Listed below are 13 films with (110) faces together with their density of states near the Fermi level and maximum atomic spin moment. Each value is the result of an r2SCAN calculation performed in the unnamed plane-wave code. The geometries were taken from an earlier relaxation carried out with PBE.

```
crystal            crystal structure                     film  DOS within 0.2 eV of the Fermi level (states/eV per atom)  max. spin moment of an atom (μB)
Ni3Pt(110)                      C2/m                    8.8 Å                                                        0.9                              1.00
Cr2Ni5Mo3Si5(110)                  –  10 Å, Cr at the surface                                                        0.8                              3.48
TiFeB2(110)                   Pmn2_1                    8.0 Å                                                        0.4                              1.94
Fe4Co(110)                      I4/m                   13.5 Å                                                        0.5                              3.17
Al2CoNi(110)                       –  10 Å, Al at the surface                                                        0.4                              1.07
ScTaFeCo(110)                   P4mm                    8.7 Å                                                        0.7                              2.02
Al2CoCu(110)                  P4/mmm                    8.2 Å                                                        0.3                              1.21
CrCo2Si(110)                 Heusler                    8.0 Å                                                        0.7                              2.82
Fe3CoB2(110)                    Fmm2                    7.2 Å                                                        0.5                              2.84
FeCo2Pt(110)                       –   8 Å, Pt at the surface                                                        0.7                              3.05
FeCoNi2Si4(110)                    –   9 Å, Fe at the surface                                                        0.5                              2.18
SrEuO2(110)                   P4/mmm                   10.3 Å                                                        0.4                              6.65
Ni2PdPt(110)                    Pmmm                    8.7 Å                                                        0.9                              1.09
```

In this table, the maximum atomic spin moment shows no clear dependence on the density of states near the Fermi level. Of the crystals in the table, SrEuO2(110) has the largest maximum atomic spin moment at 6.65 μB, and Ni3Pt(110) the smallest at 1.00 μB.